Calculated band gap and volume per atom for crystals of space group I4/mmm that contain fluorine

Below you'll find band gap and volume per atom of 7 crystals of space group I4/mmm that contain fluorine, as calculated with LDA in SIESTA.

```
crystal	band gap (eV)	volume per atom (Å³)
Ba3Sc2O5F2	3.95	15.140
Cs2MgH2F2	3.58	17.647
PbF4	1.47	13.777
NaBrF	0.41	17.834
ZrF2	0.00	12.037
Li3Ag2F5	0.00	9.934
HfF2	0.00	11.617
```

In general, a larger band gap comes with a larger volume per atom in this table. Against the tendency, Ba3Sc2O5F2 and NaBrF stand the other way round in volume per atom: Ba3Sc2O5F2 has the larger band gap (3.95 eV vs. 0.41 eV), but a volume per atom of 15.140 Å³, which is smaller than 17.834 Å³.